Minimum direct gaps of crystals that contain phosphorus

The table holds 7 crystals that contain phosphorus. It lists their minimum direct gaps. Elk was used to compute these with PBE. The mean atomic mass is not a calculated result. It follows from the formula.

```
crystal    structure  minimum direct gap (eV)  mean atomic mass (u)
Cd4PTe2Br       Pmm2                      0.3                   102
InBSbP          P3m1                      0.4                    70
InP             R-3m                      0.4                    73
Ga3As2P        I-4m2                      0.6                    65
RuAsP         Pmn2_1                      0.9                    69
Al3As2P        I-4m2                      1.8                    44
Al3As2P         P3m1                      2.0                    44
```

The minimum direct gap ranges from 0.3 eV to 2.0 eV. The low end is Cd4PTe2Br. The high end is Al3As2P (P3m1). The minimum direct gap mostly falls as the mean atomic mass grows. A few crystals may break this pattern. An exception: RuAsP has a mean atomic mass of 69 u, above the 65 u of Ga3As2P. Its minimum direct gap, 0.9 eV, is larger than the 0.6 eV of Ga3As2P. The mean minimum direct gap is 1.3 eV for the 4 crystals that contain arsenic. It is 0.4 eV for the others.